# Calculated density and volume per atom for crystals of space group R-3m

Using VASP and PBEsol, I worked out the density and volume per atom of 11 crystals of space group R-3m. The results are gathered in the table. I include the mean atomic mass for reference. It depends only on the formula.

| crystal | density (g/cm³) | mean atomic mass (u) | volume per atom (Å³) |
|---|---|---|---|
| SiSn4 | 5.28 | 100.58 | 31.61 |
| Pb5TeSe2S2 | 8.16 | 138.57 | 28.19 |
| VCdBi2 | 10.05 | 145.33 | 24.00 |
| In4AuPt | 10.55 | 141.89 | 22.33 |
| LiHoSe2 | 6.21 | 82.45 | 22.03 |
| Li3AgCl4 | 3.24 | 33.81 | 17.33 |
| Na4TlBrF4 | 4.56 | 45.22 | 16.46 |
| NbNiSi4 | 4.99 | 43.99 | 14.63 |
| Al3Ni | 4.08 | 34.91 | 14.20 |
| TiNbAl3Co3 | 6.28 | 49.81 | 13.16 |
| Si3C3N8 | 4.07 | 16.60 | 6.76 |

The largest volume per atom in the table belongs to SiSn4, at 31.61 Å³, and the smallest to Si3C3N8, at 6.76 Å³. Crystals with a higher mean atomic mass mostly turn out to have a larger volume per atom as well. TiNbAl3Co3 and Li3AgCl4 break the pattern. With 49.81 u, TiNbAl3Co3 has the higher mean atomic mass (against 33.81 u for Li3AgCl4), while its volume per atom of 13.16 Å³ is smaller than the 17.33 Å³ of Li3AgCl4. VCdBi2 and SiSn4 also go against the trend. With 145.33 u, the mean atomic mass of VCdBi2 is higher than the 100.58 u of SiSn4, but its volume per atom is smaller, at 24.00 Å³ compared with 31.61 Å³.